The table holds calculated band gap, shear modulus, Debye temperature and bulk modulus for 10 crystals that contain zinc. The method was HSE06, and the program was the unnamed code.

```
crystal          structure  band gap (eV)  shear modulus (GPa)  elastic Debye temperature (K)  bulk modulus (GPa)
Zn2SeO               P-4m2            1.5                 34.0                            322                92.0
Mg3ZnSi2             Pn-3m            0.0                 42.9                            485                60.5
SrZnCuGe2            I-4m2            0.0                 49.7                            347                68.0
Zn2Ni6C              Fm-3m            0.0                 84.7                            475               192.9
Zn2Sn         antifluorite            0.0                  9.2                            146                52.5
ZnCo2Si             P4/mmm            0.0                103.6                            536               209.5
ZnCdSn2O6               R3            2.8                 82.9                            496               188.3
Zn3Be3Te4Se2            P1            2.7                 33.3                            291                57.8
ZnSnO3                 R3c            3.2                 86.1                            527               195.9
ZnO               wurtzite            2.5                 46.9                            422               144.7
```

ZnCo2Si has the highest shear modulus in the table, 103.6 GPa. The lowest shear modulus belongs to Zn2Sn, with 9.2 GPa. There is a trend. A higher shear modulus tends to go with a higher bulk modulus. The trend has exceptions. One is Mg3ZnSi2. Its shear modulus is 42.9 GPa, above the 34.0 GPa of Zn2SeO. But its bulk modulus, 60.5 GPa, is lower than the 92.0 GPa of Zn2SeO.

These calculations do not show whether all of these crystals can be made. Some exist only on paper.